## Table of electron affinity, ionisation energy and band gap for films that contain magnesium

This table covers 8 films that contain magnesium. For each crystal it gives the electron affinity, ionisation energy and band gap. The values come from calculations with PBEsol+D3(BJ), run in SIESTA 5.4.2. The structures used here were not relaxed with the same method. Their relaxation had been done with PBE.

<table>
<tr><th>crystal</th><th>crystal structure</th><th>film</th><th>electron affinity (eV)</th><th>ionisation energy (eV)</th><th>band gap (eV)</th></tr>
<tr><td>MgPbO2(100)</td><td>P4/nmm</td><td>8.0 Å</td><td>4.0</td><td>4.26</td><td>0.307</td></tr>
<tr><td>MgSnAs2(110)</td><td>I-42d</td><td>8.7 Å</td><td>4.3</td><td>5.15</td><td>0.860</td></tr>
<tr><td>MgZn2CdO4(11-20)</td><td>P3m1</td><td>5.0 Å</td><td>4.1</td><td>5.72</td><td>1.644</td></tr>
<tr><td>MgZn3O4(11-20)</td><td>P3m1</td><td>8.2 Å</td><td>4.1</td><td>5.85</td><td>1.792</td></tr>
<tr><td>Mg2ZnO3(010)</td><td>Immm</td><td>6.4 Å</td><td>2.4</td><td>4.93</td><td>2.517</td></tr>
<tr><td>MgZn3Se2S2(11-20)</td><td>P3m1</td><td>6.0 Å</td><td>3.4</td><td>6.04</td><td>2.647</td></tr>
<tr><td>Mg2SeS(11-20)</td><td>R3m</td><td>6.2 Å</td><td>3.1</td><td>5.84</td><td>2.767</td></tr>
<tr><td>MgBe3O4(010)</td><td>Cm</td><td>5.7 Å</td><td>1.7</td><td>6.15</td><td>4.404</td></tr>
</table>

No crystal in the table has a band gap above that of MgBe3O4(010), which is 4.404 eV. None has a band gap below that of MgPbO2(100), which is 0.307 eV. As a rule, a larger electron affinity goes with a smaller band gap in this table. MgZn2CdO4(11-20) and MgPbO2(100) form an exception. MgZn2CdO4(11-20) has the larger electron affinity of the two, with 4.1 eV against 4.0 eV. Its band gap, however, is larger, with 1.644 eV against 0.307 eV.